Surface energy, band gap and density of states near the Fermi level for films with (11-20) faces

Covered here: 10 films with (11-20) faces, each with its surface energy, band gap and density of states near the Fermi level as calculated by PBE in VASP.

| crystal | crystal structure | film | surface energy (J/m²) | band gap (eV) | DOS within 0.2 eV of the Fermi level (states/eV per atom) |
|---|---|---|---|---|---|
| Si5C3(11-20) | R3m | 6.4 Å | 1.4 | 0.0 | 0.23 |
| ZrHfC2(11-20) | R-3m | 5.0 Å | 3.5 | 0.0 | 0.49 |
| NbMoN2(11-20) | P-6m2 | 5.9 Å | 1.7 | 0.0 | 0.53 |
| TaNb3N4(11-20) | P-6m2 | 6.0 Å | 2.5 | 0.0 | 0.64 |
| CdCu2Sn(11-20) | P-6m2 | 4.2 Å | 0.8 | 0.0 | 0.68 |
| Ti2AlC(11-20) | P6_3/mmc | 6.1 Å | 2.4 | 0.0 | 0.77 |
| TaWN2(11-20) | P-6m2 | 4.4 Å | 2.4 | 0.0 | 0.88 |
| NiCu(11-20) | R-3m | 7.5 Å | 1.9 | 0.0 | 1.01 |
| Ru(11-20) | hcp | 8.2 Å | 3.4 | 0.0 | 1.51 |
| PtRh(11-20) | R-3m | 9.7 Å | 2.1 | 0.0 | 1.91 |

At 3.5 J/m², the surface energy of ZrHfC2(11-20) is the highest listed. CdCu2Sn(11-20) sits at the other end with 0.8 J/m². In this set, knowing the density of states near the Fermi level of a crystal says little about its surface energy.